Calculations with VASP 6.6.1 at the LDA level yielded the maximum zone-centre phonon frequency without LO shift, Fermi velocity and Poisson's ratio reported below for 7 crystals that contain ruthenium.

| crystal | structure | max. phonon at Γ, no LO shift (cm⁻¹) | mean Fermi velocity (×10⁵ m/s) | Poisson's ratio |
|---|---|---|---|---|
| IrRu | P4/mmm | 181.53 | 7.24 | 0.2352 |
| TiNbRu2 | Heusler | 217.85 | 3.27 | 0.3712 |
| Ga2NiRu | P4/mmm | 246.90 | 5.50 | 0.3191 |
| Zn2PdRu | Pmm2 | 268.65 | 3.69 | 0.3370 |
| NbCoRuMo | Pmmm | 275.78 | 4.63 | 0.3605 |
| AlRu3 | Fm-3m | 312.47 | 1.79 | 0.4398 |
| FeCoRuSi | F-43m | 322.09 | 2.44 | 0.3304 |

The maximum zone-centre phonon frequency without LO shift ranges from 181.53 cm⁻¹ for IrRu to 322.09 cm⁻¹ for FeCoRuSi. A lower maximum zone-centre phonon frequency without LO shift is mostly found in crystals whose Fermi velocity is higher. Not all pairs follow the trend. For NbCoRuMo, the Fermi velocity is higher than for TiNbRu2 (4.63 ×10⁵ m/s against 3.27 ×10⁵ m/s), while the maximum zone-centre phonon frequency without LO shift of NbCoRuMo (275.78 cm⁻¹) is higher than that of TiNbRu2 (217.85 cm⁻¹).